We calculated maximum atomic spin moment and formation energy for 12 crystals that contain zinc. The method was PBEsol. The program was VASP. The results are listed below. Unlike the other columns, the mean atomic mass needs no calculation. It is fixed by the formula.

| crystal | structure | max. spin moment of an atom (μB) | mean atomic mass (u) | formation energy (eV/atom) |
|---|---|---|---|---|
| Mn2ZnO6 | P-31m | 2.09 | 30 | -1.467 |
| ZnNi2O4 | spinel | 0.75 | 35 | -1.059 |
| Zn4CuO5 | Imm2 | 0.53 | 41 | -1.244 |
| Zn5CuO6 | P3m1 | 0.23 | 41 | -1.302 |
| ZnCdCuO3 | P3m1 | 0.39 | 48 | -0.934 |
| Sm2VZnO6 | P4/mmm | 5.27 | 51 | -2.581 |
| Zn3Ni12Ge | Im-3m | 0.35 | 61 | -0.175 |
| Zn4Fe3 | C2/m | 2.24 | 61 | 0.055 |
| EuZn2AsP | P3m1 | 6.55 | 78 | -0.717 |
| KEuZn5Pd5 | Cmm2 | 6.51 | 88 | -0.436 |
| Mn2ZnAu | P4/mmm | 3.43 | 93 | 0.070 |
| EuZnSn | Immm | 6.56 | 112 | -0.554 |

Crystals with a larger maximum atomic spin moment mostly have a higher mean atomic mass as well. Mn2ZnO6 and Zn3Ni12Ge are one exception to this. The maximum atomic spin moment of Mn2ZnO6 is larger (2.09 μB against 0.35 μB). Its mean atomic mass is lower (30 u against 61 u). EuZn2AsP and EuZnSn share almost the same maximum atomic spin moment: 6.55 μB against 6.56 μB. Their mean atomic mass differs clearly: 78 u against 112 u. For the 3 crystals that contain europium, the maximum atomic spin moment averages 6.54 μB. For all others it averages 1.70 μB. The maximum atomic spin moment ranges from 0.23 μB for Zn5CuO6 to 6.56 μB for EuZnSn.